**Computed band gap and ionisation energy across sheets that contain iodine**

We report the band gap and ionisation energy of 10 sheets that contain iodine. The values were obtained from HSE06@PBE calculations in GPAW 26.7.0. The crystal structures had been relaxed beforehand with a different method, r2SCAN+D3(BJ).

| crystal | form | band gap (eV) | ionisation energy (eV) |
|---|---|---|---|
| LaI3 | single layer | 5.14 | 7.4 |
| Mg4I5Br3 | single layer | 4.72 | 7.0 |
| MgI2 | 3 layers | 4.56 | 7.0 |
| ZnI2 | 3 layers | 3.50 | 6.6 |
| YSbI6 | 2 layers | 3.40 | 6.6 |
| CdI2 | single layer | 3.33 | 6.9 |
| PbI2 | 3 layers | 3.01 | 6.7 |
| HgI2 | single layer | 2.86 | 6.7 |
| SbI3 | 2 layers | 2.73 | 6.4 |
| BiSbI6 | 3 layers | 2.63 | 6.5 |

LaI3 shows the largest band gap, 5.14 eV. At the other end, BiSbI6 has the smallest band gap, 2.63 eV. Crystals with a higher ionisation energy tend to have a larger band gap as well. A departure from this pattern appears for CdI2 and ZnI2. The ionisation energy is higher for CdI2 (6.9 eV) than for ZnI2 (6.6 eV), yet the band gap is smaller for CdI2 (3.33 eV) than for ZnI2 (3.50 eV). The comparison of PbI2 with YSbI6 also departs from the tendency. The ionisation energy is 6.7 eV for PbI2 and 6.6 eV for YSbI6, so it is higher for PbI2. The band gap of PbI2, 3.01 eV, is nonetheless smaller than the 3.40 eV obtained for YSbI6.